# Computed mean nearest-neighbour distance and density of selected crystals of two elements

Listed are 11 crystals of two elements together with their mean nearest-neighbour distance and density. The values were calculated in GPAW with PBE. No calculation enters the mean atomic mass, which is determined by the formula of each crystal.

```
crystal    structure  mean atomic mass (u)  mean nearest-neighbour distance (Å)  density (g/cm³)
AlSb     zinc blende                    74                                2.693             4.11
TiO2        P4_2/nmc                    27                                1.896             4.33
ZrAl2    cubic Laves                    48                                2.812             4.53
Ag2I3           R-3c                   119                                2.987             5.99
CdAs            Pbca                    94                                2.576             6.32
NaBi2    cubic Laves                   147                                3.526             6.98
TaSi2       fluorite                    79                                2.625             7.07
HgS           P6_3mc                   116                                2.600             7.13
HgTe       CsCl type                   164                                3.295             9.90
LuBi       rock salt                   192                                3.117            10.53
LuN        rock salt                    94                                2.382            11.61
```

In general, a larger mean nearest-neighbour distance goes together with a higher mean atomic mass in this set, although the relation is not strict. One departure from this pattern concerns ZrAl2 and CdAs. The mean nearest-neighbour distance of ZrAl2 is larger (2.812 Å against 2.576 Å), while its mean atomic mass is lower (48 u against 94 u). AlSb and LuN likewise depart from the tendency: AlSb has the larger mean nearest-neighbour distance (2.693 Å against 2.382 Å), but its mean atomic mass of 74 u is lower than that of LuN, which is 94 u. Among the crystals listed, NaBi2 has the largest mean nearest-neighbour distance, at 3.526 Å, and TiO2 the smallest, at 1.896 Å.